Calculations with r2SCAN in the unnamed code gave the mean nearest-neighbour distance, electron affinity and ionisation energy of the 8 films that contain tungsten listed here.

```
crystal	crystal structure	film	mean nearest-neighbour distance (Å)	electron affinity (eV)	ionisation energy (eV)
WPbO4(001)	I4_1/a	14.9 Å	1.91	3.84	7.403
Rh2WO6(001)	P4_2/mnm	4.5 Å	1.90	4.85	4.868
MgWO4(010)	P2/c	17.3 Å	1.86	3.36	7.263
CuWO4(010)	P2/c	11.0 Å	1.84	7.31	7.665
WSiO4(100)	Cmmm	12.7 Å	1.81	5.25	5.383
NiWO4(010)	P2/c	5.6 Å	1.81	5.82	7.946
WO3(100)	P4/ncc	13.1 Å	1.79	7.55	8.983
TiWO5(100)	Pmn2_1	9.4 Å	1.78	5.33	6.844
```

At 1.91 Å, WPbO4(001) showed the largest mean nearest-neighbour distance of the table. TiWO5(100) showed the smallest mean nearest-neighbour distance, at 1.78 Å. A larger electron affinity generally went together with a smaller mean nearest-neighbour distance. CuWO4(010) and TiWO5(100) did not follow this tendency. CuWO4(010) had the larger electron affinity of the two (7.31 eV against 5.33 eV), but its mean nearest-neighbour distance of 1.84 Å was larger than the 1.78 Å of TiWO5(100).